Each row holds one of 12 films with (100) faces. The columns give the ionisation energy, mean nearest-neighbour distance, electron affinity and band gap, calculated with PBEsol in VASP.

```
crystal,crystal structure,film,ionisation energy (eV),mean nearest-neighbour distance (Å),electron affinity (eV),band gap (eV)
RbC2N3(100),–,"9 Å, N at the surface",6.269,1.4876,1.763,4.5
GeSnO4(100),I-4m2,5.8 Å,6.417,1.8855,5.183,1.2
LaScO3(100),Pnma,8.7 Å,5.697,2.1093,2.106,3.6
In3Sb2As(100),I-4m2,4.5 Å,4.809,2.6977,3.953,0.9
Ag2GeS3(100),Cmc2_1,17.5 Å,5.582,2.2954,4.693,0.9
Ga3As2P(100),Imm2,7.9 Å,5.077,2.3694,4.113,1.0
In2SeS(100),Pmn2_1,6.0 Å,5.419,2.4960,4.742,0.7
AlInP2(100),Pmn2_1,6.0 Å,5.541,2.3837,4.435,1.1
Al2GaP2N(100),Imm2,7.2 Å,5.225,2.1140,4.578,0.6
GaIn2As2N(100),Imm2,5.8 Å,4.919,2.1868,4.285,0.6
LaNbSi2O8(100),I-4m2,10.3 Å,6.969,1.7303,4.471,2.5
Al2Ga2InP5(100),I-4m2,5.9 Å,5.272,2.3697,5.127,0.1
```

The largest value of the band gap is 4.5 eV, for RbC2N3(100). The smallest is 0.1 eV, for Al2Ga2InP5(100). As a rule, a larger band gap comes with a higher ionisation energy. The trend is clear but not strict. In3Sb2As(100) and Al2Ga2InP5(100) form an exception. The band gap of In3Sb2As(100) is 0.9 eV, against 0.1 eV for Al2Ga2InP5(100). The ionisation energy of In3Sb2As(100) is 4.809 eV, which is lower than the 5.272 eV of Al2Ga2InP5(100). Among the crystals, 5 contain indium. Their mean band gap is 0.7 eV, against 2.0 eV for the rest.